Here we present Young's modulus, formation energy and elastic constant C11 for 7 crystals of space group P6/mmm, all calculated with PET-MAD-S 1.6 in UPET 0.3.1.

\begin{tabular}{lrrr}
\hline
crystal & Young's modulus (GPa) & formation energy (eV/atom) & C11 (GPa) \\
\hline
CaAl2 & 92 & -0.278 & 133.5 \\
ThZn2 & 89 & -0.369 & 137.6 \\
Ti4Al3 & 199 & -0.387 & 218.7 \\
Nb4Al3 & 255 & -0.363 & 278.5 \\
Zr3NbB8 & 429 & -1.008 & 437.3 \\
HfB2 & 457 & -1.082 & 457.8 \\
VB2 & 541 & -0.802 & 622.0 \\
\hline
\end{tabular}

Crystals with a higher elastic constant C11 tend to have a higher Young's modulus as well. An exception appears for ThZn2 and CaAl2, where ThZn2 has the higher elastic constant C11 (137.6 GPa against 133.5 GPa) but a lower Young's modulus (89 GPa against 92 GPa). The mean Young's modulus comes to 476 GPa across the 3 crystals that contain boron, and to 159 GPa across the others.